Table of maximum atomic spin moments for crystals that contain tin

For 14 crystals that contain tin, the maximum atomic spin moments were calculated with r2SCAN in VASP and are given below. Structure relaxation was done separately, with PBEsol, before these calculations. Mean atomic masses are taken from the chemical formula, not calculated. Synthesisability is outside the scope of these calculations, and some entries are hypothetical.

```json
[
  {"crystal": "ErHgSn", "structure": "half-Heusler", "max. spin moment of an atom (μB)": 2.6, "mean atomic mass (u)": 162.2},
  {"crystal": "CeAuSn", "structure": "P6_3mc", "max. spin moment of an atom (μB)": 1.0, "mean atomic mass (u)": 151.9},
  {"crystal": "CeAgSn", "structure": "P6_3mc", "max. spin moment of an atom (μB)": 1.0, "mean atomic mass (u)": 122.2},
  {"crystal": "RuSn", "structure": "P6/mmm", "max. spin moment of an atom (μB)": 0.8, "mean atomic mass (u)": 109.9},
  {"crystal": "LaYRu6Sn4", "structure": "P6/mmm", "max. spin moment of an atom (μB)": 0.6, "mean atomic mass (u)": 109.1},
  {"crystal": "CeCuSn", "structure": "P6_3mc", "max. spin moment of an atom (μB)": 0.9, "mean atomic mass (u)": 107.5},
  {"crystal": "FePdSn4", "structure": "I422", "max. spin moment of an atom (μB)": 2.4, "mean atomic mass (u)": 106.2},
  {"crystal": "FeRu5Sn6", "structure": "C2/m", "max. spin moment of an atom (μB)": 2.9, "mean atomic mass (u)": 106.1},
  {"crystal": "Ni2Ag7Sn3", "structure": "P3m1", "max. spin moment of an atom (μB)": 0.5, "mean atomic mass (u)": 102.4},
  {"crystal": "MnSnBiN", "structure": "P3m1", "max. spin moment of an atom (μB)": 4.1, "mean atomic mass (u)": 99.2},
  {"crystal": "MnCoSn2", "structure": "P2/m", "max. spin moment of an atom (μB)": 3.3, "mean atomic mass (u)": 87.8},
  {"crystal": "CrCoSn2", "structure": "P2/m", "max. spin moment of an atom (μB)": 3.1, "mean atomic mass (u)": 87.1},
  {"crystal": "EuSnCl2O2", "structure": "P4mm", "max. spin moment of an atom (μB)": 6.1, "mean atomic mass (u)": 62.3},
  {"crystal": "MnCu2SnS4", "structure": "I-42m", "max. spin moment of an atom (μB)": 4.2, "mean atomic mass (u)": 53.6}
]
```

EuSnCl2O2 has the largest maximum atomic spin moment in the table (6.1 μB), and Ni2Ag7Sn3 has the smallest maximum atomic spin moment (0.5 μB). A higher mean atomic mass mostly goes with a smaller maximum atomic spin moment. The trend does not hold for ErHgSn compared with Ni2Ag7Sn3. With a mean atomic mass of 162.2 u against 102.4 u, ErHgSn still has the larger maximum atomic spin moment, 2.6 μB against 0.5 μB. Averaged over the 3 crystals that contain manganese, the maximum atomic spin moment is 3.9 μB, against 2.0 μB for the rest.